**Change in volume per atom, distance to the site's neighbours and substitution energy of point defects in crystals that contain hafnium**

The table lists the change in volume per atom, distance to the site's neighbours and substitution energy of 11 point defects in crystals that contain hafnium. All values were calculated with PET-OMat-S+D3(BJ) in UPET.

| crystal | crystal structure | defect | change in volume (%) | mean distance to neighbours (Å) | substitution energy (eV) |
|---|---|---|---|---|---|
| HfSiC2 | P3m1 | Ga-doped, cell of 36 atoms | 1.047 | 2.11 | 1.4 |
| Hf2TiSe3S3 | P3m1 | As-doped, cell of 36 atoms | -0.672 | 2.59 | 1.7 |
| Hf3SeS5 | P3m1 | Te-doped, cell of 36 atoms | 2.049 | 2.86 | 1.5 |
| ZrHf2Se4S2 | Cm | Br-doped, cell of 27 atoms | 0.731 | 2.80 | 0.0 |
| ZrHf3O8 | I-42m | Ta-doped, cell of 48 atoms | -0.541 | 1.93 | 2.4 |
| ZrHfBr8 | P2 | S-doped, cell of 40 atoms | -0.220 | 2.25 | 2.2 |
| HfSnSeS3 | P3m1 | As-doped, cell of 24 atoms | -0.262 | 2.65 | 2.8 |
| HfSn2SeS5 | P3m1 | Te-doped, cell of 36 atoms | 1.138 | 2.87 | 0.7 |
| HfTiO4 | F-43m | Ga-doped, cell of 24 atoms | -2.461 | 1.84 | 6.8 |
| Hf2SeS3 | P3m1 | Cl-doped, cell of 24 atoms | -0.473 | 2.65 | -0.3 |
| HfSnSe3S | P3m1 | Cl-doped, cell of 24 atoms | 0.536 | 2.78 | -0.6 |

Te-doped HfSn2SeS5 has the largest distance to the site's neighbours in the table, 2.87 Å. Ga-doped HfTiO4 has the smallest distance to the site's neighbours, 1.84 Å. The table shows a trend. Where the distance to the site's neighbours is larger, the change in volume per atom is mostly larger. As-doped HfSnSeS3 is an exception. Its distance to the site's neighbours is larger than that of Ga-doped HfSiC2 (2.65 Å against 2.11 Å). Yet its change in volume per atom is smaller: -0.262 % against 1.047 %.

The defects are neutral. Their energies are for atoms exchanged with the pure elements.